## Point defects in crystals that contain selenium compared by maximum shift of a host atom and outward shift of the neighbours

We calculated the maximum shift of a host atom and outward shift of the neighbours of 8 point defects in crystals that contain selenium with r2SCAN+D3(BJ) in VASP, and the table summarizes the results.

```
crystal	crystal structure	defect	max. shift of a host atom (Å)	mean outward shift of neighbours (Å)
NbBSe	R-3m	B vacancy, cell of 23 atoms	0.071	0.03
Mo4Te2Se3S3	Pm	Se vacancy (site 2 of 3), cell of 23 atoms	0.067	-0.06
GeSnSe4	P-3m1	Se vacancy (next to 3 Ge), cell of 23 atoms	0.141	0.14
Mo4Se7S	P3m1	Mo vacancy (site 3 of 4), cell of 35 atoms	0.025	0.00
NbSe2	P6_3/mmc	Nb vacancy, cell of 23 atoms	0.091	0.03
MoSeS	P-3m1	S-on-Mo antisite (next to 6 Se), cell of 36 atoms	0.214	0.12
ZrHfSnSe6	P3m1	Se vacancy (site 5 of 6), cell of 35 atoms	0.066	0.07
Ti2Mo2Se7S	P3m1	Ti vacancy (site 2 of 2), cell of 35 atoms	1.154	0.45
```

The maximum shift of a host atom and the outward shift of the neighbours tend to go together in this table: a larger maximum shift of a host atom usually comes with a larger outward shift of the neighbours. The trend does not hold for the B vacancy in NbBSe and the Se vacancy in ZrHfSnSe6. The maximum shift of a host atom is 0.071 Å for the B vacancy in NbBSe and 0.066 Å for the Se vacancy in ZrHfSnSe6, while the outward shift of the neighbours is 0.03 Å and 0.07 Å respectively, so the outward shift of the neighbours of the B vacancy in NbBSe is smaller. Of all the crystals listed, the Ti vacancy in Ti2Mo2Se7S has the largest maximum shift of a host atom, at 1.154 Å. The smallest value belongs to the Mo vacancy in Mo4Se7S, at 0.025 Å.